# Calculated volume per atom, band gap and formation energy for crystals that contain gallium

I ran PBEsol+D3(BJ) calculations in GPAW 26.7.0 for 10 crystals that contain gallium and collected their volume per atom, band gap and formation energy in the table below. Mean atomic masses are taken from the formulas, not from the calculations.

| crystal | structure | volume per atom (Å³) | mean atomic mass (u) | band gap (eV) | formation energy (eV/atom) |
|---|---|---|---|---|---|
| AlGaIn2O6 | R3 | 10.77 | 42.2 | 2.142 | -2.069 |
| GaInO3 | R32 | 11.13 | 46.5 | 1.672 | -1.808 |
| GaAu2 | I4/mmm | 16.22 | 154.6 | 0.000 | -0.166 |
| ZnGa2S4 | P-42m | 19.74 | 47.6 | 2.087 | -0.835 |
| SrGa2 | P6/mmm | 24.24 | 75.7 | 0.000 | -0.530 |
| Al2GaInO6 | R3 | 9.65 | 33.5 | 3.108 | -2.450 |
| AlGaIn2As2P2 | Cmm2 | 23.39 | 67.3 | 0.818 | -0.240 |
| AlGa2As2N | I-4m2 | 18.18 | 55.0 | 0.000 | -0.169 |
| LiGa | Fd-3m | 14.05 | 38.3 | 0.000 | -0.388 |
| GaSe | P6_3mc | 23.19 | 74.3 | 0.784 | -0.523 |

The formation energy ranges from -2.450 eV/atom for Al2GaInO6 to -0.166 eV/atom for GaAu2. The data show an inverse link between formation energy and band gap, although some crystals may not follow it. I find that AlGaIn2As2P2 and SrGa2 break the tendency. AlGaIn2As2P2 has the higher formation energy (-0.240 eV/atom to -0.530 eV/atom), while its band gap, 0.818 eV, is larger than that of SrGa2, 0.000 eV. Taking only the 3 crystals that contain oxygen, I get a mean formation energy of -2.109 eV/atom, compared with -0.407 eV/atom for all other entries.

I cannot judge from these calculations whether each of these crystals can be made. Some exist only as calculated structures on paper.